### Crystals that contain indium compared by density and mean nearest-neighbour distance

I ran PBEsol calculations in VASP 6.6.1 for 9 crystals that contain indium, and the table collects the resulting density and mean nearest-neighbour distance. The mean atomic mass is not a result of the calculations. I read it off the formula. Keep in mind that calculations of this sort leave open whether all of these crystals can be made, and some exist only on paper.

```
crystal,structure,density (g/cm³),mean nearest-neighbour distance (Å),mean atomic mass (u)
In2Bi,P6_3/mmc,8.722,3.1806,146.2
In4Ni3Ag,Im-3m,9.636,2.7500,92.9
Ga2In4Sb3As3,Amm2,6.872,2.7401,99.1
LuAl2InAs4,P4/mmm,6.491,2.7269,80.4
In2Ag2Te3Se,Pm,5.963,2.6737,113.4
GaIn3Se4,I-42m,5.932,2.6707,91.3
AlIn6Sb4P3,R3m,5.161,2.6280,92.6
AlIn3P4,I-43m,5.357,2.5367,61.9
In4B4Sb5As3,Pmm2,5.934,2.3732,83.5
```

Crystals with a larger mean nearest-neighbour distance mostly turn out to have a higher density as well. AlIn6Sb4P3 and In4B4Sb5As3 break the pattern. With 2.6280 Å, AlIn6Sb4P3 has the larger mean nearest-neighbour distance (against 2.3732 Å for In4B4Sb5As3), while its density of 5.161 g/cm³ is lower than the 5.934 g/cm³ of In4B4Sb5As3.